**Density and formation energy of crystals of three elements**

We consider 17 crystals of three elements. Their density and formation energy were calculated with VASP 6.6.1 at the r2SCAN level and are listed below. Of the quantities listed, only the mean atomic mass is obtained from the formula rather than from the calculations.

```
crystal	structure	density (g/cm³)	mean atomic mass (u)	formation energy (eV/atom)
Cu2AuSn	P4/mmm	11.70	110.69	0.037
SiGe4Sn5	Cm	5.36	91.22	0.070
LaZrAl8	C2/m	3.78	44.60	-0.225
Hf2VC3	P2/m	10.85	73.99	-0.861
Ni2MoSi3	R3m	6.05	49.60	-0.227
MgB2C2	Pnnm	2.53	13.99	-0.277
In2BP3	P3m1	4.40	55.56	0.004
V2AlCu	P3m1	5.97	48.10	0.034
B2PN	Pmn2_1	3.20	16.65	-0.388
Hf4CN2	Cmme	13.28	107.71	-1.472
Cs2GeSe3	C2/m	4.10	95.89	-1.071
YAl3C3	P6_3/mmc	3.91	29.41	-0.502
Ti2AlC	P6_3/mmc	4.03	33.68	-0.824
MgZn2O3	P3m1	4.75	33.84	-2.071
Si4GePb	P3m1	4.64	65.36	0.211
Si5Sn2C3	Cm	4.34	41.39	0.295
Pd3PtSi8	C2/m	6.44	61.59	-0.237
```

As the density increases, the mean atomic mass mostly increases too. Compare Ni2MoSi3 with Cs2GeSe3. The density is higher for Ni2MoSi3 (6.05 g/cm³, against 4.10 g/cm³), while the mean atomic mass of Ni2MoSi3 is lower (49.60 u, against 95.89 u). Cs2GeSe3 has heavier atoms than Ni2MoSi3, yet it is less dense. The reason is that each atom occupies more volume, at 38.79 Å³ against 13.61 Å³. Another case that does not follow the tendency concerns V2AlCu and Si4GePb. V2AlCu has the higher density of the two (5.97 g/cm³ compared with 4.64 g/cm³), whereas its mean atomic mass is lower, at 48.10 u compared with 65.36 u for Si4GePb. Its atoms taking up more room (23.40 Å³ against 13.38 Å³), Si4GePb is the less dense of the two, even though its atoms are heavier than those of V2AlCu. The 3 crystals that contain boron have a mean density of 3.38 g/cm³, while the others have one of 6.37 g/cm³.